### Table of net spin moment per atom and electron affinity for single layers

The table below lists the net spin moment per atom and electron affinity I have calculated so far for 12 single layers, using PBE in GPAW. The starting point was a set of structures relaxed earlier with PBEsol.

| crystal | net moment per atom (μB) | electron affinity (eV) |
|---|---|---|
| AlFeP2S6 | 0.3 | 4.168 |
| NiI2O8 | 0.2 | 6.859 |
| CrBr3 | 0.8 | 4.478 |
| NiO8F2 | 0.2 | 7.004 |
| TiCrBr2Cl4 | 0.5 | 4.926 |
| Li3Ga2FeS6 | 0.4 | 6.014 |
| MnCdBr4 | 0.8 | 4.271 |
| MnI2 | 0.0 | 4.064 |
| MgMnBr4 | 0.8 | 3.916 |
| CrI3 | 0.8 | 4.285 |
| CoBr2 | 1.0 | 5.238 |
| CrGeTe3 | 0.6 | 4.607 |

As far as these results go, there is no clear link between net spin moment per atom and electron affinity. The mean net spin moment per atom differs between the two groups, at 0.8 μB for the 5 crystals that contain bromine and 0.4 μB for all others. CoBr2 comes out with the largest net spin moment per atom in the table, 1.0 μB, while the smallest net spin moment per atom, 0.0 μB, belongs to MnI2.